## Crystals of space group C2/m: formation energies

For 13 crystals of space group C2/m I calculated the formation energies with PBE, using Quantum ESPRESSO, and collected the results in the table below. The mean atomic mass is listed for reference. It is fixed by the composition, not computed.

```
crystal,mean atomic mass (u),formation energy (eV/atom)
In2Si2O7,36.16,-2.24
Sb4PClO4,61.75,-0.84
FeMoB8,23.83,-0.14
Ni3Sn2Sb2,93.86,-0.18
Al2Ga2SiO8,26.88,-2.44
ZrTiZn2O6,36.58,-2.43
TiGe3O8,32.81,-1.93
W2Mo,154.54,0.00
Mg2Ag5,83.99,-0.18
Ni3P2Cl2,44.13,-0.36
Na2RuO3,32.51,-1.31
Mg5ZnO6,23.57,-2.46
Cu2Pt,107.39,-0.11
```

There is a general tendency for the mean atomic mass to be higher when the formation energy is higher, but it is a tendency, not a strict rule. For FeMoB8 and ZrTiZn2O6, the formation energy is -0.14 eV/atom and -2.43 eV/atom, and the mean atomic mass is 23.83 u and 36.58 u. Here the crystal with the higher formation energy has the lower mean atomic mass, against the tendency.